This page collects calculated volume per atom and density for 8 crystals that contain antimony. The calculations used PET-OMat-S as implemented in UPET 0.3.1. The mean atomic mass is not a calculated result. It follows from the formula.

<table>
<tr><th>crystal</th><th>structure</th><th>volume per atom (Å³)</th><th>density (g/cm³)</th><th>mean atomic mass (u)</th></tr>
<tr><td>Ag3Sb</td><td>Cu3Au type</td><td>19.7</td><td>9.4</td><td>111.3</td></tr>
<tr><td>Cd3BiSbAs2</td><td>P-6m2</td><td>35.2</td><td>5.5</td><td>116.8</td></tr>
<tr><td>B8Sb3As4N</td><td>P3m1</td><td>14.8</td><td>5.4</td><td>47.8</td></tr>
<tr><td>AlIn2Sb3</td><td>C222_1</td><td>34.2</td><td>5.0</td><td>103.7</td></tr>
<tr><td>InAlSb2</td><td>P-6m2</td><td>32.0</td><td>5.0</td><td>96.3</td></tr>
<tr><td>Ga5SbAs2P4</td><td>Cm</td><td>23.1</td><td>4.5</td><td>62.0</td></tr>
<tr><td>AlSbN2</td><td>Pmc2_1</td><td>16.8</td><td>4.4</td><td>44.2</td></tr>
<tr><td>Al2InSbP2</td><td>I-4m2</td><td>25.6</td><td>3.8</td><td>58.7</td></tr>
</table>

The mean atomic mass and the volume per atom tend to rise together: where the mean atomic mass is higher, the volume per atom is usually larger. Ag3Sb goes against this tendency. Its mean atomic mass is higher than that of InAlSb2 (111.3 u against 96.3 u), yet its volume per atom is smaller (19.7 Å³ against 32.0 Å³).